The table below lists the distance to the site's neighbours and change in volume per atom of 11 point defects in crystals that contain selenium. All values were calculated with rev-vdW-DF2 in VASP.

| crystal | crystal structure | defect | mean distance to neighbours (Å) | change in volume (%) |
|---|---|---|---|---|
| Sb2Se3 | Pnma | I-doped, cell of 40 atoms | 3.17 | 1.807 |
| ZrHf2Te2Se4 | P3m1 | I-doped, cell of 36 atoms | 2.97 | 1.320 |
| BiSbTeSe2 | Cm | Cl-doped, cell of 30 atoms | 2.96 | 1.069 |
| CrWSe4 | P-6m2 | Bi-doped, cell of 24 atoms | 2.89 | 2.265 |
| ZrHfSe4 | P-3m1 | 4.17% Sb | 2.89 | -0.535 |
| W4Te3Se2S3 | Pm | 12.5% Sb | 2.87 | 2.558 |
| WTeSe | Pnnm | Sb-doped, cell of 24 atoms | 2.78 | -0.501 |
| PtTeSe | P-3m1 | 12.5% Bi | 2.75 | 0.747 |
| Ta3MoSe8 | Cm | 6.25% P | 2.45 | -0.570 |
| SiSe2 | Ibam | 8.33% Al, +1% biaxial strain in the (100) plane | 2.41 | -1.078 |
| PtSe2 | CdI2 type | 16.7% P | 2.40 | -3.711 |

The distance to the site's neighbours ranges from 2.40 Å for PtSe2 with 16.7% P to 3.17 Å for I-doped Sb2Se3. As a rule, crystals with a larger change in volume per atom also have a larger distance to the site's neighbours, though the tendency is not strict. Compare W4Te3Se2S3 with 12.5% Sb with I-doped ZrHf2Te2Se4: the change in volume per atom of W4Te3Se2S3 with 12.5% Sb is larger (2.558 % against 1.320 %), while its distance to the site's neighbours is smaller (2.87 Å against 2.97 Å). This runs against the tendency. Another case that does not follow the tendency involves PtTeSe with 12.5% Bi and ZrHfSe4 with 4.17% Sb. With 0.747 %, the change in volume per atom of PtTeSe with 12.5% Bi is larger than the -0.535 % of ZrHfSe4 with 4.17% Sb, while the distance to the site's neighbours of PtTeSe with 12.5% Bi is smaller, 2.75 Å against 2.89 Å.